For 9 crystals that contain phosphorus I calculated the density and formation energy with rev-vdW-DF2, using VASP. The results are in the table.

| crystal | structure | density (g/cm³) | formation energy (eV/atom) |
|---|---|---|---|
| TlSbPF | R3m | 6.642 | −0.789 |
| Ga3Sb3As4P2 | Cm | 5.330 | −0.062 |
| HgPI2N | Amm2 | 5.270 | 0.035 |
| Ni2P2Te3S3 | Cm | 4.929 | −0.140 |
| SiPSe3 | C2/m | 4.241 | −0.050 |
| GaB2PN2 | Cm | 3.222 | −0.399 |
| TiNiP2S6 | C2 | 3.146 | −0.601 |
| AlPN2 | P3m1 | 2.849 | −0.246 |
| AlB5PN5 | P3m1 | 2.735 | −0.552 |

The lowest formation energy belonged to TlSbPF (−0.789 eV/atom) and the highest formation energy to HgPI2N (0.035 eV/atom). Plotting the density against the formation energy for these crystals gave no clear pattern.